## Results for crystals of space group P6_3/mmc that contain carbon: lattice parameter a and density

I used CP2K 2026.2 with PBE to calculate the lattice parameter a and density for 10 crystals of space group P6_3/mmc that contain carbon. The table gives the values I obtained. The column with the mean atomic mass only depends on the formula, so it is not a calculated result.

| crystal | mean atomic mass (u) | a (Å) | density (g/cm³) |
|---|---|---|---|
| HfTa3C2 | 124.2 | 3.1354 | 14.355 |
| Ta3RuC2 | 111.3 | 3.1118 | 14.274 |
| AlW3C2 | 100.4 | 3.0477 | 13.320 |
| Ta3AlC2 | 99.0 | 3.0932 | 12.382 |
| Ti2InC | 55.6 | 3.1437 | 6.080 |
| Nb3AlC2 | 55.0 | 3.1318 | 6.694 |
| ZrC | 51.6 | 3.8979 | 5.512 |
| Ti2GeC | 45.1 | 3.0942 | 5.544 |
| LuAl3C3 | 41.7 | 3.3967 | 5.678 |
| ScAl3C3 | 23.1 | 3.3517 | 3.304 |

I found the highest density for HfTa3C2, at 14.355 g/cm³, while the lowest belongs to ScAl3C3, at 3.304 g/cm³. There is a rough trend in the table. The crystals with a higher mean atomic mass usually also have a higher density.

For ZrC and LuAl3C3, the relation is reversed. The mean atomic mass of ZrC is higher (51.6 u against 41.7 u), but its density is lower (5.512 g/cm³ against 5.678 g/cm³). Density is the mean atomic mass divided by the volume per atom. For ZrC the volume per atom is 15.55 Å³, and for LuAl3C3 it is 12.20 Å³. This is why ZrC is less dense than LuAl3C3, even though its atoms are heavier. If I only take the 3 crystals that contain tantalum, the mean density is 13.670 g/cm³. The other crystals give a mean of 6.590 g/cm³.